Formation energy, volume per atom and Fermi velocity across a set of crystals that contain platinum

The workflow computed formation energy, volume per atom and Fermi velocity for 8 crystals that contain platinum. It used LDA as the method and VASP 6.6.1 as the program. The results are collected in the following table. Mean atomic masses are taken from the chemical formulas. They are not outputs of the calculations.

\begin{tabular}{lrrrrr}
\hline
crystal & structure & mean atomic mass (u) & formation energy (eV/atom) & volume per atom (Å³) & mean Fermi velocity (×10⁵ m/s) \\
\hline
AlCuPt & P3m1 & 95.20 & -0.350 & 13.555 & 7.091 \\
AlCuAgPt & Pmmm & 98.37 & -0.393 & 13.857 & 7.030 \\
LiGaAgPt & F-43m & 94.90 & -0.455 & 14.372 & 10.155 \\
PdPt & CsCl type & 150.75 & 0.081 & 14.611 & 5.279 \\
PtW & P4/nmm & 189.46 & -0.218 & 15.130 & 5.847 \\
Au2PdPt & P-6m2 & 173.86 & 0.009 & 15.596 & 6.262 \\
PdPtSe2 & R3m & 114.86 & -0.266 & 18.642 & 6.736 \\
PtTe2 & CdI2 type & 150.09 & -0.421 & 23.836 & 5.947 \\
\hline
\end{tabular}

The Fermi velocity and the mean atomic mass mostly move in opposite directions. Where the Fermi velocity is higher, the mean atomic mass is usually lower. The tendency does not hold for every pair. For PtW, the Fermi velocity is higher than for PdPt (5.847 ×10⁵ m/s and 5.279 ×10⁵ m/s), but the mean atomic mass is higher (189.46 u and 150.75 u). Compare PtW with PtTe2. Their Fermi velocity values, 5.847 ×10⁵ m/s and 5.947 ×10⁵ m/s, are nearly the same. Their mean atomic mass values, 189.46 u and 150.09 u, are clearly different.